Here we turn to 13 films with (11-20) faces. Their mean nearest-neighbour distance and surface energy, as listed in the table, come from calculations with SevenNet-l3i5 performed in SevenNet.

```
crystal	crystal structure	film	mean nearest-neighbour distance (Å)	surface energy (J/m²)
NiS(11-20)	R3m	18.8 Å	2.2227	0.32
TlSbTe2(11-20)	R-3m	11.2 Å	3.0646	0.26
Ga2PN(11-20)	P3m1	3.5 Å	1.9517	0.18
MgZn2S3(11-20)	P3m1	7.7 Å	2.3205	0.49
Ta2BP(11-20)	R-3m	6.7 Å	2.2677	2.04
Lu(11-20)	hcp	8.8 Å	3.3731	0.78
WC(11-20)	WC type	5.8 Å	2.0858	4.39
CoSe(11-20)	NiAs type	5.3 Å	2.3063	0.46
NbSiC2(11-20)	P3m1	8.0 Å	1.9100	1.57
Al2InAsN2(11-20)	P3m1	5.2 Å	1.9949	0.66
ZnS(11-20)	P6_3mc	9.5 Å	2.3105	0.42
TaNb3N4(11-20)	P-6m2	7.4 Å	2.1257	1.86
NiBi(11-20)	NiAs type	6.2 Å	2.6385	0.73
```

The mean nearest-neighbour distance ranges from 1.9100 Å for NbSiC2(11-20) to 3.3731 Å for Lu(11-20). Ordering the crystals by surface energy does not bring any clear order into their values of mean nearest-neighbour distance.